This table collects calculated minimum direct gaps for 10 crystals with the rock-salt structure. The calculations were carried out in Elk 10.4.9 with revPBE. The geometries come from an earlier relaxation with PBEsol. It should be said that the mean atomic mass is taken from the formula and is not an output of the calculations.

```
crystal  mean atomic mass (u)  minimum direct gap (eV)
AlN                     20.49                     5.70
NaCl                    29.22                     5.47
LiBr                    43.42                     5.34
YN                      51.46                     0.56
SrS                     59.84                     2.99
RbCl                    60.46                     5.37
AgCl                    71.66                     3.30
AgBr                    93.89                     2.82
AgI                    117.39                     2.67
BaTe                   132.47                     1.98
```

Broadly speaking, the minimum direct gap falls as the mean atomic mass rises, though there are some exceptions. AgCl and YN are a case where the tendency fails, since AgCl has the higher mean atomic mass (71.66 u compared with 51.46 u) but a minimum direct gap that is larger (3.30 eV compared with 0.56 eV). Of the crystals in the table, AlN has the largest minimum direct gap (5.70 eV) and YN has the smallest minimum direct gap (0.56 eV). With nearly equal mean atomic mass, 59.84 u for SrS and 60.46 u for RbCl, the two crystals still have a clearly different minimum direct gap, 2.99 eV and 5.37 eV.